Values of surface energy and mean nearest-neighbour distance are given for 11 films with (110) faces that contain platinum. All were obtained from MACE-MPA-0 calculations performed with MACE 0.3.16.

| crystal | crystal structure | film | surface energy (J/m²) | mean nearest-neighbour distance (Å) |
|---|---|---|---|---|
| NiPtRu2(110) | P4mm | 7.6 Å | 2.400 | 2.55 |
| MnFeCoPt(110) | P4mm | 6.1 Å | 1.959 | 2.51 |
| NiPtSi2(110) | P4mm | 4.6 Å | 0.790 | 2.37 |
| Al2Pt(110) | antifluorite | 8.3 Å | 1.145 | 2.52 |
| Pt(110) | fcc | 4.2 Å | 1.996 | 2.69 |
| FeNiPt2(110) | P4/mmm | 5.8 Å | 2.051 | 2.63 |
| FeCoPt2(110) | Pmmm | 4.3 Å | 1.704 | 2.58 |
| FeCo2Pt3(110) | P4/mmm | 7.5 Å | 2.042 | 2.58 |
| CoNiPtRu(110) | P4mm | 3.7 Å | 2.180 | 2.46 |
| NiPtSi(110) | half-Heusler | 3.9 Å | 1.505 | 2.36 |
| Hf2CuPt(110) | P4/mmm | 7.0 Å | 1.457 | 2.78 |

In this table the surface energy and the mean nearest-neighbour distance show no clear relation.